### Calculated outward shift of the neighbours, maximum shift of a host atom and defect formation energy of tellurium vacancies

The following table gives calculated values of outward shift of the neighbours, maximum shift of a host atom and defect formation energy for 10 tellurium vacancies. All values were obtained with PET-OMat-S in UPET 0.3.1.

| crystal | crystal structure | defect | mean outward shift of neighbours (Å) | max. shift of a host atom (Å) | defect formation energy (eV) |
|---|---|---|---|---|---|
| Zn2BeTeSe2 | P3m1 | Te vacancy, cell of 23 atoms | -0.1 | 1.6 | 3.53 |
| MgZn2Cd3Te6 | P3m1 | Te vacancy (site 6 of 6), cell of 35 atoms | -0.4 | 1.2 | 3.02 |
| MgCdTe2 | P3m1 | Te vacancy (next to 3 Cd and 1 Mg), cell of 35 atoms | -0.1 | 1.5 | 2.66 |
| ZnCdTe2 | R3m | Te vacancy (next to 1 Cd and 3 Zn), cell of 27 atoms | 0.0 | 1.6 | 2.47 |
| ScGeBiTe4 | – | Te vacancy (next to 3 Ge and 3 Sc), sheet, cell of 27 atoms | -0.1 | 0.8 | 2.31 |
| MnBi2Te4 | – | Te vacancy (next to 3 Mn), sheet, cell of 27 atoms | 0.2 | 0.4 | 2.00 |
| MoTeS | – | Te vacancy, sheet, cell of 35 atoms | 0.0 | 0.1 | 1.90 |
| Ge4Te3Se | Cm | Te vacancy (site 2 of 2), cell of 23 atoms | -0.4 | 2.1 | 1.86 |
| CoPdTe4 | P2/m | Te vacancy (next to 2 Co and 1 Pd), −1.6% biaxial strain in the (001) plane, cell of 23 atoms | 0.1 | 0.1 | 1.37 |
| AlAgTe2 | R-3m | Te vacancy, cell of 27 atoms | -0.7 | 1.9 | 0.86 |

Within this set, the highest defect formation energy belongs to the Te vacancy in Zn2BeTeSe2 (3.53 eV), while the lowest defect formation energy is found for the Te vacancy in AlAgTe2 (0.86 eV). The maximum shift of a host atom and the defect formation energy show no discernible correlation here. Only neutral defects are treated here, and their energies are referenced to the pure elements with which atoms are exchanged.